### Calculated band gaps of crystals of space group P3m1 that contain oxygen

For 10 crystals of space group P3m1 that contain oxygen, the table reports band gaps as obtained from calculations with PBEsol. These calculations were carried out in CP2K. The geometries used here come from an earlier relaxation with r2SCAN. The mean atomic mass requires no calculation beyond the formula of each crystal.

| crystal | mean atomic mass (u) | band gap (eV) |
|---|---|---|
| LaTiO3 | 47.0 | 0.000 |
| ZnCdO2 | 52.4 | 0.000 |
| ZrHfTiO6 | 46.0 | 1.906 |
| ZrHfSiO6 | 43.8 | 2.427 |
| Si3SnO8 | 27.6 | 3.172 |
| LuYO3 | 62.4 | 3.986 |
| TiSi3O8 | 21.7 | 4.181 |
| HfSi3O8 | 32.6 | 4.559 |
| ZrSi3O8 | 25.3 | 4.571 |
| Si3CO8 | 18.7 | 5.079 |

Consider the series TiSi3O8 4.181 eV, ZrSi3O8 4.571 eV, HfSi3O8 4.559 eV, in which one element descends a group of the periodic table. The band gap follows no single direction from member to member. In most cases, a higher mean atomic mass goes with a smaller band gap. A counterexample is found in LuYO3 and ZrHfTiO6. With 62.4 u against 46.0 u, LuYO3 has the higher mean atomic mass. With 3.986 eV against 1.906 eV, its band gap is still larger than that of ZrHfTiO6. The mean band gap is 3.998 eV over the 6 crystals that contain silicon. Over all other crystals it is 1.473 eV.